## Computed minimum direct gap and ionisation energy of some films with (110) faces

For 7 films with (110) faces, the following table gives the minimum direct gap and ionisation energy. All values were calculated with vdW-DF, using SIESTA. All structures had first been relaxed with PBE, and the calculations were then done on them.

```
crystal	crystal structure	film	minimum direct gap (eV)	ionisation energy (eV)
BiVO4(110)	I4_1/amd	5.2 Å	3.2	7.6
V2Cd2O7(110)	C2/m	11.1 Å	2.7	7.2
Ba2CaMoO6(110)	Fm-3m	6.0 Å	2.6	4.6
AgGaS2(110)	I-42d	6.1 Å	2.1	6.0
SiC(110)	zinc blende	18.6 Å, H-capped	1.9	5.4
GaN(110)	zinc blende	4.8 Å	1.8	5.6
Li3As(110)	Fm-3m	10.8 Å	1.1	3.9
```

Crystals with a higher ionisation energy mostly have a larger minimum direct gap as well. An exception is GaN(110): its ionisation energy is higher than that of Ba2CaMoO6(110) (5.6 eV against 4.6 eV), yet its minimum direct gap is smaller (1.8 eV against 2.6 eV).